On the outward shift of the neighbours and maximum shift of a host atom of point defects in crystals that contain arsenic

Here I collect 10 point defects in crystals that contain arsenic together with their outward shift of the neighbours and maximum shift of a host atom. All values come from my own GFN1-xTB calculations in tblite.

| crystal | crystal structure | defect | mean outward shift of neighbours (Å) | max. shift of a host atom (Å) |
|---|---|---|---|---|
| Al2GaBAs4 | Cm | Al vacancy (site 1 of 2), cell of 31 atoms | -0.22 | 0.53 |
| In4SbAs2P | P3m1 | As-on-Sb antisite, cell of 32 atoms | -0.14 | 0.28 |
| Ga4SbAs3 | R3m | As-on-Sb antisite, cell of 32 atoms | -0.13 | 0.14 |
| Ga2In2AsP3 | R3m | P-on-Ga antisite (site 1 of 2), cell of 32 atoms | -0.08 | 0.25 |
| Al2AsP | R3m | P-on-As antisite, cell of 64 atoms | -0.05 | 0.05 |
| In6As5P | P3m1 | P-on-As antisite (site 2 of 5), cell of 36 atoms | -0.05 | 0.05 |
| AlIn5As2P4 | P3m1 | P-on-As antisite (next to 4 In), cell of 36 atoms | -0.05 | 0.06 |
| GaIn4As2P3 | R3m | P-on-As antisite (next to 4 In), cell of 30 atoms | -0.05 | 0.06 |
| Ga3As2P | P3m1 | Ga-on-As antisite (site 1 of 2), +0.5% biaxial strain in the (0001) plane, cell of 24 atoms | 0.02 | 0.20 |
| In5As3P2 | R3m | As-on-P antisite (site 1 of 2), cell of 30 atoms | 0.04 | 0.05 |

Among the 5 crystals that contain gallium, the maximum shift of a host atom averages 0.24 Å. Among the others it averages 0.10 Å. On the whole, crystals with a larger outward shift of the neighbours have a smaller maximum shift of a host atom, though the rule is not strict. I would point to the Ga-on-As antisite in Ga3As2P and the P-on-As antisite in Al2AsP as a case that goes against this. Although the Ga-on-As antisite in Ga3As2P has the larger outward shift of the neighbours (0.02 Å, compared with -0.05 Å), its maximum shift of a host atom (0.20 Å) is larger than that of the P-on-As antisite in Al2AsP (0.05 Å).